Maximum zone-centre phonon frequency without LO shift, elastic constant C44 and bulk modulus of crystals of space group P-3m1 from calculation

Here you find 16 crystals of space group P-3m1 with their maximum zone-centre phonon frequency without LO shift, elastic constant C44 and bulk modulus, each calculated with SevenNet-l3i5 in SevenNet 0.13.0.

| crystal | max. phonon at Γ, no LO shift (cm⁻¹) | C44 (GPa) | bulk modulus (GPa) |
|---|---|---|---|
| LaTiAl2O6 | 688 | 109.1 | 162.3 |
| WMoN2 | 442 | 108.8 | 320.9 |
| MnCrAs2 | 219 | 69.5 | 100.5 |
| Al2Pt9Ge | 225 | 53.9 | 214.1 |
| Al3CuPt | 355 | 26.2 | 124.8 |
| Zr5TiN6 | 555 | 149.1 | 246.5 |
| ZrHf2C2N | 615 | 144.5 | 234.8 |
| SrCa2As2 | 197 | 26.5 | 36.9 |
| Cu5AuSn6 | 196 | 28.3 | 74.0 |
| TiMoN2 | 571 | 59.2 | 268.1 |
| Hf2VC3 | 642 | 185.9 | 254.0 |
| ReMoP2 | 432 | 153.5 | 210.6 |
| Dy2CF2 | 463 | 49.8 | 109.9 |
| MnCdS2 | 242 | 4.1 | 71.3 |
| Co2RuSi6 | 430 | 51.2 | 165.6 |
| Cr3NiAs4 | 244 | 64.4 | 108.4 |

As the maximum zone-centre phonon frequency without LO shift rises, the bulk modulus tends to rise too. Compare LaTiAl2O6 and WMoN2: the maximum zone-centre phonon frequency without LO shift is 688 cm⁻¹ for LaTiAl2O6 and 442 cm⁻¹ for WMoN2, while the bulk modulus is 162.3 GPa and 320.9 GPa. So LaTiAl2O6 has the higher maximum zone-centre phonon frequency without LO shift but a lower bulk modulus. Averaged over the 4 crystals that contain nitrogen, the bulk modulus comes to 267.6 GPa. The other crystals give a mean of 136.0 GPa.